Ran 7 crystals of space group I4/m that contain carbon in UPET with PET-OMat-S. The table lists the resulting lattice parameter a, maximum zone-centre phonon frequency without LO shift and minimum optical phonon frequency.

```
crystal   a (Å)  max. phonon at Γ, no LO shift (cm⁻¹)  min. optical phonon at Γ (cm⁻¹)
V5CN4    6.5590                                739.30                            150.8
Ta4NbC4  7.0476                                704.40                            140.1
Nb5CN4   7.1011                                692.87                            107.6
Hf5CN4   7.2138                                605.79                            118.9
Zr5CN4   7.3069                                561.40                            158.4
ThZn4C4  8.2780                                531.46                             46.9
ThIn4C4  9.1938                                526.90                            -69.0
```

Sorted by maximum zone-centre phonon frequency without LO shift, the crystals stand in exactly the reverse order of lattice parameter a. No exceptions. Lattice parameter a runs from 6.5590 Å for V5CN4 up to 9.1938 Å for ThIn4C4. A minus sign on a phonon frequency means the frequency is imaginary. In that case the structure is not stable in this form.